## Table of formation energy, volume per atom and density for crystals of space group C2

I computed the formation energy, volume per atom and density of 13 crystals of space group C2 at the SevenNet-l3i5 level with SevenNet 0.13.0, and the table below summarizes the values. The mean atomic mass follows from the formula alone and is not a result of the calculations.

| crystal | formation energy (eV/atom) | volume per atom (Å³) | density (g/cm³) | mean atomic mass (u) |
|---|---|---|---|---|
| Ge4Se7S | -0.27 | 29.0 | 4.17 | 73 |
| PtSn3Se2S6 | -0.35 | 24.2 | 5.16 | 75 |
| Ga2In3P5 | -0.30 | 24.1 | 4.41 | 64 |
| Zr2HfTiS4O4 | -2.14 | 18.3 | 4.54 | 50 |
| K2TaNbO6 | -2.49 | 16.5 | 4.52 | 45 |
| HfSi2O6 | -2.97 | 16.2 | 3.75 | 37 |
| Ta3Si2Ge4 | -0.30 | 15.9 | 10.33 | 99 |
| Si3GeO8 | -2.50 | 15.4 | 2.55 | 24 |
| LuYGe2O7 | -2.63 | 14.1 | 5.58 | 47 |
| Na2TaNbO6 | -2.50 | 14.1 | 4.90 | 42 |
| Zn2CdO3 | -1.28 | 13.8 | 5.84 | 49 |
| Li2TaNbO6 | -2.55 | 12.7 | 5.03 | 38 |
| SnC2O6 | -1.05 | 10.4 | 4.25 | 27 |

In general, the mean atomic mass is higher where the formation energy is higher, though not in every case. The tendency does not hold for SnC2O6 and LuYGe2O7. The formation energy of SnC2O6 is higher (-1.05 eV/atom, against -2.63 eV/atom for LuYGe2O7). Its mean atomic mass is lower (27 u, against 47 u). Averaged over the 9 crystals that contain oxygen, the formation energy is -2.23 eV/atom. For the remaining crystals, the mean is -0.30 eV/atom.

Calculations of this kind cannot tell whether every crystal listed here can be synthesised, and some are known only as computed structures.